For 9 point defects in crystals that contain selenium, we calculated the maximum shift of a host atom and outward shift of the neighbours with SevenNet-0 in SevenNet, and the results are collected below.

| crystal | crystal structure | defect | max. shift of a host atom (Å) | mean outward shift of neighbours (Å) |
|---|---|---|---|---|
| Ba2As2Se5 | P2_1 | As vacancy (site 1 of 4), cell of 35 atoms | 0.865 | 0.31 |
| Zn2SeS | R3m | Se vacancy (site 2 of 2), cell of 31 atoms | 0.663 | -0.30 |
| Zn3Cd2Se4S | R3m | Cd vacancy (next to 4 Se), cell of 29 atoms | 0.344 | -0.27 |
| Zn2CdSe3 | P3m1 | Cd vacancy, cell of 23 atoms | 0.325 | -0.27 |
| NaCrSe2 | R-3m | Se vacancy, cell of 27 atoms | 0.260 | 0.26 |
| Pb2SeS | P2/m | Se vacancy (site 2 of 2), cell of 23 atoms | 0.234 | 0.01 |
| SnPb4Se5 | R-3m | Pb vacancy (site 2 of 2), cell of 29 atoms | 0.134 | 0.10 |
| CdHg2Te2Se | P3m1 | Te-on-Se antisite, cell of 24 atoms | 0.131 | 0.11 |
| GaCuSiSe4 | I-4 | Cu vacancy, cell of 34 atoms | 0.114 | -0.10 |

The maximum shift of a host atom ranges from 0.114 Å for the Cu vacancy in GaCuSiSe4 up to 0.865 Å for the As vacancy in Ba2As2Se5. Knowing the maximum shift of a host atom of a crystal in this table tells one little about its outward shift of the neighbours.